Below are density, mean nearest-neighbour distance and degree of spin polarisation near the Fermi level for 10 crystals that contain manganese. These are calculated values, obtained with PBEsol in VASP. Unlike the other columns, the mean atomic mass follows directly from the formula.

```
crystal                density (g/cm³)  mean nearest-neighbour distance (Å)  degree of spin polarisation (%)  mean atomic mass (u)
MnIrSb (half-Heusler)             11.2                                 2.61                               66                 123.0
Ta2MnFe (P4/mmm)                  14.2                                 2.62                               58                 118.2
Lu3Mn3Ga2Si (P-6)                  9.2                                 2.65                               45                  95.3
Mn3Zn4Pt (Cmmm)                    9.7                                 2.61                               48                  77.7
Mn3Sn2IN (R3m)                     8.0                                 2.17                               50                  77.6
Mn3Cu3Sn2 (P4mm)                   8.9                                 2.68                               18                  74.1
MnGa4 (Im-3m)                      6.6                                 2.39                               45                  66.8
NaMnSb (P4/nmm)                    4.8                                 2.86                               19                  66.6
Sr2MnBiO6 (Fm-3m)                  6.8                                 2.11                                9                  53.5
MnCoB2 (Pmn2_1)                    7.2                                 1.96                               46                  33.9
```

The degree of spin polarisation near the Fermi level ranges from 9 % for Sr2MnBiO6 to 66 % for MnIrSb. The degree of spin polarisation near the Fermi level and the mean atomic mass tend to increase together in this table. The tendency does not hold for MnCoB2 and Mn3Cu3Sn2. Here MnCoB2 has the higher degree of spin polarisation near the Fermi level, 46 % against 18 %, but a lower mean atomic mass, 33.9 u against 74.1 u.